Calculated minimum direct gaps of crystals that contain lutetium

Calculations with HSE06 in VASP gave minimum direct gaps for 16 crystals that contain lutetium. The results are listed below. Before these calculations, the structures had been relaxed with PBEsol. The mean atomic mass follows directly from the formula. It was not calculated.

```
crystal                mean atomic mass (u)  minimum direct gap (eV)
LuScAl2O6 (R3)                           37                     6.79
KLuF4 (R-3m)                             48                     9.29
LuY2ScO6 (P-6m2)                         49                     4.98
Lu2NbVO8 (C2)                            52                     4.20
LuScO3 (I4/mcm)                          54                     2.96
LaLuF6 (P2/m)                            53                     9.19
LaLuO3 (P3m1)                            72                     6.08
K2LuCuI6 (Fm-3m)                        108                     3.09
LuYO3 (P6_3/mmc)                         62                     4.85
CaLuScTe2Se2 (P2/m)                      96                     1.31
LuScAl2O6 (P-3m1)                        37                     5.96
LuPtSb (half-Heusler)                   164                     0.61
LaLuV2O8 (I-4m2)                         45                     4.49
LuScTaNbO8 (P2)                          52                     5.31
LuYH6O6 (P-6)                            26                     5.64
Lu3InN4 (C2/m)                           87                     2.54
```

A higher mean atomic mass mostly goes with a smaller minimum direct gap. LaLuO3 does not follow this. Its mean atomic mass is higher than that of LaLuV2O8, 72 u against 45 u. Yet its minimum direct gap is larger: 6.08 eV against 4.49 eV.